The values below are calculated with LDA in VASP 6.6.1 and cover the change in volume per atom and distance to the site's neighbours of 7 point defects in crystals that contain sulfur.

\begin{tabular}{lrrrr}
\hline
crystal & crystal structure & defect & change in volume (\%) & mean distance to neighbours (Å) \\
\hline
Mg2Cd2SeS3 & Pmm2 & 25\% Bi & 4.316 & 2.7906 \\
ZnHgS2 & P3m1 & 4.17\% Sb & 1.282 & 2.5675 \\
SiS2 & CdI2 type & 5.56\% Se & 1.149 & 2.4161 \\
ZrSn2SeS5 & P3m1 & 20\% As & 0.811 & 2.7995 \\
K2PtS2 & Immm & Ga-doped, cell of 35 atoms & 0.762 & 2.3438 \\
ZnCd3S4 & P3m1 & 6.25\% P, −2.4\% biaxial strain in the (0001) plane & 0.359 & 2.4007 \\
CdS & wurtzite & 12.5\% Mn & -2.508 & 2.3550 \\
\hline
\end{tabular}

The data show a broad trend in which the distance to the site's neighbours is larger where the change in volume per atom is larger. Compared with ZrSn2SeS5 with 20% As, ZnHgS2 with 4.17% Sb has a larger change in volume per atom (1.282 % against 0.811 %) but a smaller distance to the site's neighbours (2.5675 Å against 2.7995 Å), contrary to the trend. Of all crystals listed, ZrSn2SeS5 with 20% As shows the largest distance to the site's neighbours, at 2.7995 Å, while Ga-doped K2PtS2 shows the smallest, at 2.3438 Å.